## Minimum direct gap, electron affinity and ionisation energy of films with (11-20) faces

The table lists the minimum direct gap, electron affinity and ionisation energy of 16 films with (11-20) faces, calculated with PBE in GPAW 26.7.0. A relaxation with PBEsol precedes these calculations and supplies the structures.

| crystal | crystal structure | film | minimum direct gap (eV) | electron affinity (eV) | ionisation energy (eV) |
|---|---|---|---|---|---|
| MgBeO2(11-20) | P3m1 | 10.5 Å | 3.5 | 1.77 | 5.225 |
| Y2ScBiN4(11-20) | – | 8 Å, Bi at the surface | 1.5 | 1.80 | 3.104 |
| Zn2TeS(11-20) | P3m1 | 4.0 Å | 3.2 | 2.59 | 5.804 |
| ZnCdTeSe(11-20) | P3m1 | 4.3 Å | 2.6 | 3.05 | 5.678 |
| Ge2Sn(11-20) | P3m1 | 4.2 Å, H-capped | 2.1 | 3.07 | 4.786 |
| LiTaO3(11-20) | R3c | 10.3 Å | 3.5 | 3.31 | 6.796 |
| Zn2TeSe(11-20) | P3m1 | 6.2 Å | 2.2 | 3.44 | 5.609 |
| Hg2TeS(11-20) | P3m1 | 4.4 Å | 1.7 | 3.47 | 5.214 |
| CaPbS2(11-20) | R-3m | 6.1 Å | 0.3 | 3.48 | 3.803 |
| Mg2Zn2TeSe3(11-20) | – | 8 Å, Te at the surface | 2.4 | 3.51 | 5.934 |
| Al2O3(11-20) | R-3c | 7.2 Å | 3.2 | 3.76 | 6.950 |
| Ga2In2Sb3P(11-20) | – | 9 Å, P at the surface | 1.1 | 3.87 | 4.968 |
| LiScTe2(11-20) | R3m | 6.9 Å | 1.1 | 4.07 | 5.103 |
| Al3GaO6(11-20) | R-3 | 9.7 Å | 3.2 | 4.19 | 7.377 |
| AlGaAsN(11-20) | P3m1 | 5.3 Å | 0.9 | 4.45 | 4.990 |
| ZnGaPS(11-20) | R3m | 5.7 Å | 1.3 | 4.48 | 5.697 |

The ionisation energy and the minimum direct gap tend to rise together: a higher ionisation energy usually comes with a larger minimum direct gap. Compare Mg2Zn2TeSe3(11-20) with MgBeO2(11-20): the ionisation energy is 5.934 eV for Mg2Zn2TeSe3(11-20) and 5.225 eV for MgBeO2(11-20), while the minimum direct gap is 2.4 eV and 3.5 eV. So the crystal with the higher ionisation energy here has the smaller minimum direct gap.